### Defect formation energy and maximum gap near the Fermi level of point defects in crystals that contain oxygen

For 14 point defects in crystals that contain oxygen, the defect formation energy and maximum gap near the Fermi level were obtained from PBEsol calculations carried out in GPAW 26.7.0, and the results are compiled below.

| crystal | crystal structure | defect | defect formation energy (eV) | max. gap near the Fermi level (eV) |
|---|---|---|---|---|
| YAlO3 | R32 | Y-on-Al antisite, cell of 40 atoms | -1.7 | 4.3 |
| Ta2O5 | Cmmm | H interstitial, cell of 29 atoms | 0.2 | 2.3 |
| GeO2 | P3_221 | O vacancy, cell of 26 atoms | 0.6 | 3.3 |
| NaClO4 | Cmcm | Cl vacancy, cell of 35 atoms | 2.0 | 2.4 |
| NaMnO2 | P-1 | Na vacancy, cell of 31 atoms | 2.0 | 0.9 |
| Mg4SiGeO8 | P3m1 | Si interstitial, cell of 29 atoms | 3.3 | 2.0 |
| SiGeSn2O8 | Cmmm | O vacancy (next to 1 Ge and 2 Sn), cell of 23 atoms | 4.0 | 1.5 |
| MgZn3O4 | P3m1 | O vacancy (site 2 of 4), cell of 31 atoms | 4.4 | 1.1 |
| Cd2SnO4 | Pbam | Cd vacancy, cell of 27 atoms | 4.5 | 0.9 |
| SiO2 | Pnnm | H interstitial, +0.8% biaxial strain in the (100) plane, cell of 25 atoms | 5.3 | 5.3 |
| Mg3ZnO4 | Cmmm | O vacancy (next to 4 Mg and 2 Zn), −1% biaxial strain in the (001) plane, cell of 31 atoms | 5.6 | 2.5 |
| Zn2Sn3O8 | P6_3mc | Zn vacancy (4-fold site), cell of 25 atoms | 5.6 | 1.5 |
| ScAlMgO4 | R3m | O vacancy (next to 1 Mg and 3 Sc), cell of 27 atoms | 6.5 | 2.4 |
| La2SeO2 | P-3m1 | La vacancy, cell of 29 atoms | 11.1 | 2.2 |

When the crystals are divided according to whether they contain tin, mean maximum gaps near the Fermi level of 1.3 eV (for the 3 that do) and 2.6 eV (for the others) are obtained. Within this table, the defect formation energy shows no systematic dependence on the maximum gap near the Fermi level. All defects are neutral. Their energies are given with respect to exchange of atoms with the pure elements.